The 7 films with (101) faces in this table are compared by ionisation energy, electron affinity and minimum direct gap. The calculations used LDA and were run in VASP.

\begin{tabular}{lrrrrr}
\hline
crystal & crystal structure & film & ionisation energy (eV) & electron affinity (eV) & minimum direct gap (eV) \\
\hline
Ge(101) & I4/mmm & 10.3 Å, H-capped & 4.482 & 4.02 & 1.3 \\
InTlTe2(101) & I4/mcm & 8.1 Å & 4.901 & 4.20 & 1.0 \\
TlSe(101) & I4/mcm & 10.3 Å & 5.161 & 4.65 & 0.7 \\
Ge3S2O4(101) & – & 7 Å, S at the surface & 6.403 & 5.31 & 1.1 \\
YClO(101) & P4/nmm & 13.2 Å & 6.440 & 2.27 & 4.4 \\
Bi2SeO2(101) & I4/mmm & 7.3 Å & 4.953 & 3.25 & 1.8 \\
C(101) & I4/mmm & 4.3 Å, H-capped & 3.883 & 1.15 & 3.8 \\
\hline
\end{tabular}

YClO(101) has the largest minimum direct gap in the table (4.4 eV). The smallest minimum direct gap is found for TlSe(101) (0.7 eV). With some exceptions, the crystals with larger minimum direct gaps are those with smaller electron affinities. Compare Ge3S2O4(101) (minimum direct gap 1.1 eV, electron affinity 5.31 eV) with InTlTe2(101) (minimum direct gap 1.0 eV, electron affinity 4.20 eV). The minimum direct gap is larger for Ge3S2O4(101), but the electron affinity is larger, contrary to the tendency.